## Data set: densities of crystals of space group P6/mmm

What follows is a table of densities for 13 crystals of space group P6/mmm, computed with UPET at the PET-OMat-S level. The mean atomic mass listed here follows from the formula and is therefore independent of the calculations.

```
crystal,mean atomic mass (u),density (g/cm³)
CsC8,25.44,2.85
YNi4B,55.75,7.49
TiGa2,62.44,6.49
BaSi2,64.50,4.22
HfFe6Ge6,73.03,8.84
MgMn6Sn6,82.01,7.71
CaPd5,95.36,8.60
YCd2,104.58,6.97
Zn2Bi,113.25,8.35
InSb2,119.45,6.92
BaTaIr6Si4,132.00,13.20
YPt5,177.38,16.03
GdPt5,188.78,16.97
```

Across the table, crystals with a higher density tend to have a higher mean atomic mass as well, although the trend is not strict. An example that runs the other way is HfFe6Ge6, whose density of 8.84 g/cm³ is higher than the 6.92 g/cm³ of InSb2, while its mean atomic mass, 73.03 u, is lower than the 119.45 u found for InSb2. Although the atoms of InSb2 are heavier on average than those of HfFe6Ge6, InSb2 has the lower density. Density is the mean atomic mass divided by the volume per atom, and the volume per atom of InSb2, 28.645 Å³, is larger than the 13.720 Å³ of HfFe6Ge6, which is enough to explain the result. The density is highest for GdPt5, with 16.97 g/cm³, and lowest for CsC8, with 2.85 g/cm³.